Calculated degree of spin polarisation near the Fermi level, net spin moment per atom and density of states near the Fermi level for crystals of three elements

The degree of spin polarisation near the Fermi level, net spin moment per atom and density of states near the Fermi level of 9 crystals of three elements, calculated at the PBEsol level with VASP, are listed in the table.

| crystal | structure | degree of spin polarisation (%) | net moment per atom (μB) | DOS within 0.2 eV of the Fermi level (states/eV per atom) |
|---|---|---|---|---|
| NdAuPb | P6_3/mmc | 81.1 | 1.24 | 2.32 |
| Ni2AgRh | P3m1 | 65.7 | 0.46 | 1.51 |
| Fe2Co3Pt | Cmmm | 63.8 | 1.82 | 0.86 |
| Mn6GaSn | P-6m2 | 45.1 | 1.06 | 1.41 |
| Mn2Au3Ir3 | P-4m2 | 41.8 | 0.93 | 0.86 |
| MnFe6Co | R-3m | 31.6 | 2.02 | 0.97 |
| Zr2VN | P6_3/mmc | 27.9 | 0.31 | 1.00 |
| Al5CoNi | R3m | 9.5 | 0.07 | 0.46 |
| ThMn2Ge2 | I4/mmm | 5.2 | 0.76 | 0.52 |

In most cases, the degree of spin polarisation near the Fermi level is higher where the density of states near the Fermi level is higher. An exception is provided by Zr2VN and Fe2Co3Pt: Zr2VN has the higher density of states near the Fermi level (1.00 states/eV per atom against 0.86 states/eV per atom), yet its degree of spin polarisation near the Fermi level is lower (27.9 % against 63.8 %). Among the crystals listed, NdAuPb exhibits the highest density of states near the Fermi level, at 2.32 states/eV per atom, while Al5CoNi exhibits the lowest, at 0.46 states/eV per atom.